Each row of the table belongs to one of 9 films with (0001) faces that contain tin and gives electron affinity and ionisation energy, calculated with PBEsol in GPAW.

| crystal | crystal structure | film | electron affinity (eV) | ionisation energy (eV) |
|---|---|---|---|---|
| SnO2(0001) | P3_121 | 6.3 Å | 6.4 | 7.779 |
| Sn3N4(0001) | P6_3/m | 5.2 Å | 5.6 | 5.676 |
| ZnSnO3(0001) | R-3 | 9.4 Å | 4.8 | 6.960 |
| CdSnO3(0001) | R-3 | 10.0 Å | 4.8 | 6.460 |
| GeSn(0001) | R-3m | 7.1 Å, H-capped | 4.5 | 4.585 |
| Sn(0001) | P6_3/mmc | 3.8 Å, H-capped | 4.2 | 4.898 |
| SiSn(0001) | P6_3/mmc | 20.7 Å, H-capped | 4.1 | 4.464 |
| MgSnO3(0001) | R-3 | 4.7 Å | 2.5 | 5.635 |
| CaSnO3(0001) | R-3 | 20.3 Å | 1.3 | 4.370 |

A tendency is clear: where the ionisation energy is higher, the electron affinity is mostly larger too. MgSnO3(0001) runs against this: its ionisation energy is higher than that of GeSn(0001) (5.635 eV against 4.585 eV), yet its electron affinity, 2.5 eV, is smaller than the 4.5 eV of GeSn(0001). For Sn3N4(0001) and MgSnO3(0001), similar values of ionisation energy, 5.676 eV and 5.635 eV, come with distinct values of electron affinity, 5.6 eV and 2.5 eV.